The table lists the defect formation energy and maximum shift of a host atom of 7 point defects in crystals that contain sulfur, calculated with PBE+D3(BJ) in VASP 6.6.1.

```
crystal,crystal structure,defect,defect formation energy (eV),max. shift of a host atom (Å)
TiWSeS3,P3m1,"Ti vacancy, cell of 23 atoms",4.375,1.0
Pt2Sn2SeS7,P3m1,"Sn vacancy (next to 6 S), cell of 35 atoms",5.367,0.6
PtSeS,P3m1,"Pt vacancy, cell of 26 atoms",2.447,0.5
TiSnSeS3,Pm,"S vacancy (site 1 of 3), cell of 23 atoms",0.940,0.4
ZrTiS4,P3m1,"S vacancy (site 3 of 4), cell of 23 atoms",2.553,0.3
TiMoSeS3,P3m1,"H interstitial, cell of 25 atoms",-0.065,0.1
NbWMo2S8,Pmm2,"Nb-on-Mo antisite (site 1 of 2), cell of 24 atoms",-0.434,0.0
```

Crystals with a larger maximum shift of a host atom mostly have a higher defect formation energy as well. Compared with the Sn vacancy in Pt2Sn2SeS7, the Ti vacancy in TiWSeS3 has a larger maximum shift of a host atom (1.0 Å against 0.6 Å) but a lower defect formation energy (4.375 eV against 5.367 eV), which runs against the trend. The Sn vacancy in Pt2Sn2SeS7 has the highest defect formation energy in the table, 5.367 eV, and the Nb-on-Mo antisite in NbWMo2S8 has the lowest, -0.434 eV.

Only neutral defects are considered, and each energy assumes that atoms are exchanged with the pure elements.